Calculated density and lattice parameter a for crystals with the cubic perovskite structure

Here are 6 crystals with the cubic perovskite structure with their density and lattice parameter a. These values come from PBEsol+D3(BJ) calculations run in VASP 6.6.1. Only the mean atomic mass is not a result of the calculations, since it is just the formula weight divided by the number of atoms.

| crystal | density (g/cm³) | mean atomic mass (u) | a (Å) |
|---|---|---|---|
| KMgF3 | 3.25 | 24.1 | 3.9475 |
| SrZrO3 | 5.43 | 45.4 | 4.1091 |
| BaTiO3 | 6.25 | 46.6 | 3.9572 |
| BaZrO3 | 6.36 | 55.3 | 4.1649 |
| CsPbBr3 | 4.91 | 116.0 | 5.8090 |
| CsSnI3 | 4.80 | 126.5 | 6.0233 |

The lattice parameter a ranges from 3.9475 Å for KMgF3 up to 6.0233 Å for CsSnI3. On the whole, mean atomic mass and lattice parameter a rise together here. Where the mean atomic mass is higher, the lattice parameter a is usually larger as well. Compare BaTiO3 with SrZrO3. Although BaTiO3 has the higher mean atomic mass, 46.6 u against 45.4 u, its lattice parameter a of 3.9572 Å is smaller than that of SrZrO3, 4.1091 Å. Averaged over the 3 crystals that contain oxygen, the lattice parameter a comes to 4.0771 Å, compared with 5.2599 Å for the remaining ones.